We computed densities of states near the Fermi level with LDA in SIESTA 5.4.2 for 10 crystals that contain molybdenum, and the table gives the results. For the structures, we relied on a prior relaxation with r2SCAN. The mean atomic mass in the table is not a calculated result: it follows directly from the chemical formula.

```
crystal      structure  mean atomic mass (u)  DOS within 0.2 eV of the Fermi level (states/eV per atom)
WMo          CsCl type                139.90                                                      0.525
NbAl3Mo4        P4/mmm                 69.71                                                      0.650
ZrMoN2           P-6m2                 53.80                                                      0.467
GaMo2C        P6_3/mmc                 68.41                                                      0.574
AlMo4SiN2        P-6m2                 58.36                                                      0.935
WMoSi2Ge2         Amm2                 80.20                                                      0.149
ZrMo2      cubic Laves                 94.37                                                      0.561
Ti2VMoN2          Imm2                 45.11                                                      0.720
Pd4Mo             I4/m                104.33                                                      0.834
TiMo7             Cmmm                 89.94                                                      0.719
```

At one end of the density of states near the Fermi level range we find AlMo4SiN2 with 0.935 states/eV per atom, and at the other end WMoSi2Ge2 with 0.149 states/eV per atom. In this table, the density of states near the Fermi level and the mean atomic mass show no clear relation to each other. Compare Ti2VMoN2 and TiMo7: almost equal in density of states near the Fermi level (0.720 states/eV per atom against 0.719 states/eV per atom), but well apart in mean atomic mass (45.11 u against 89.94 u).

Not every crystal in this list is known to be makeable, and some exist only on paper. Calculations of this kind cannot settle that.